Point defects in crystals that contain silver compared by defect formation energy and outward shift of the neighbours

Using VASP at the PBEsol level, we computed the defect formation energy and outward shift of the neighbours of 11 point defects in crystals that contain silver. The table collects these results.

| crystal | crystal structure | defect | defect formation energy (eV) | mean outward shift of neighbours (Å) |
|---|---|---|---|---|
| LaAgF4 | R-3m | La vacancy, cell of 23 atoms | 12.369 | 0.44 |
| Li2AgAuO2 | Fmmm | Au vacancy, cell of 35 atoms | 0.909 | 0.08 |
| Al3Ag | Cmmm | Al-on-Ag antisite, cell of 32 atoms | 0.169 | 0.00 |
| Mg2Cd3Ag3 | P-6m2 | Ag-on-Mg antisite (site 2 of 2), cell of 24 atoms | 0.411 | -0.01 |
| Ag6AuPd | P4/mmm | Pd-on-Au antisite, cell of 32 atoms | -0.031 | -0.02 |
| ZnAg3 | P6_3/mmc | Zn-on-Ag antisite, cell of 24 atoms | 0.079 | -0.02 |
| CuAgRu | I4mm | Ru vacancy, cell of 26 atoms | 0.097 | -0.02 |
| ZnAg6Sn | Pmm2 | Ag-on-Sn antisite, cell of 32 atoms | 0.115 | -0.03 |
| AlAgTeSe | I2_12_12_1 | Al-on-Te antisite, cell of 32 atoms | 2.925 | -0.06 |
| Sc2TiAgN4 | P-6m2 | Ti-on-Ag antisite, cell of 32 atoms | -7.080 | -0.22 |
| LiTa2AgO6 | R3 | Ta-on-Ag antisite, cell of 40 atoms | -0.167 | -0.39 |

Compare the defect formation energy with the outward shift of the neighbours: where one is higher, the other is usually larger too. The Al-on-Te antisite in AlAgTeSe and the Al-on-Ag antisite in Al3Ag go against this. The defect formation energy is higher for the Al-on-Te antisite in AlAgTeSe (2.925 eV) than for the Al-on-Ag antisite in Al3Ag (0.169 eV), whereas the outward shift of the neighbours of the Al-on-Te antisite in AlAgTeSe, -0.06 Å, is smaller than that of the Al-on-Ag antisite in Al3Ag, 0.00 Å. The outward shift of the neighbours ranges from -0.39 Å for the Ta-on-Ag antisite in LiTa2AgO6 to 0.44 Å for the La vacancy in LaAgF4. The defect energies are for neutral defects, with atoms exchanged with the pure elements.